The following 7 crystals that contain lithium were calculated with PBEsol. The program was VASP 6.6.1. The table shows their formation energy, band gap, Poisson's ratio and shear modulus.

| crystal | structure | formation energy (eV/atom) | band gap (eV) | Poisson's ratio | shear modulus (GPa) |
|---|---|---|---|---|---|
| LiTlC | half-Heusler | 0.764 | 0.00 | 0.2187 | 57 |
| Li2AgGe | Heusler | -0.246 | 0.00 | 0.3360 | 20 |
| LiMgPdSb | F-43m | -0.597 | 0.00 | 0.3501 | 27 |
| SrLiGaP2 | I-4m2 | -0.786 | 0.66 | 0.2907 | 28 |
| LiScO2 | Pnma | -3.025 | 4.24 | 0.2991 | 46 |
| LiBr | wurtzite | -1.660 | 4.83 | 0.3696 | 6 |
| Na2LiF3 | Immm | -2.760 | 6.63 | 0.2436 | 34 |

Among these crystals, the shear modulus of LiTlC is highest, namely 57 GPa. That of LiBr is lowest, namely 6 GPa. The Poisson's ratio and the shear modulus tend to move in opposite directions. Where the Poisson's ratio is higher, the shear modulus is mostly lower. Not every pair follows this. LiMgPdSb has a Poisson's ratio of 0.3501, and Li2AgGe one of 0.3360. The shear modulus of LiMgPdSb is higher, however, at 27 GPa compared with 20 GPa.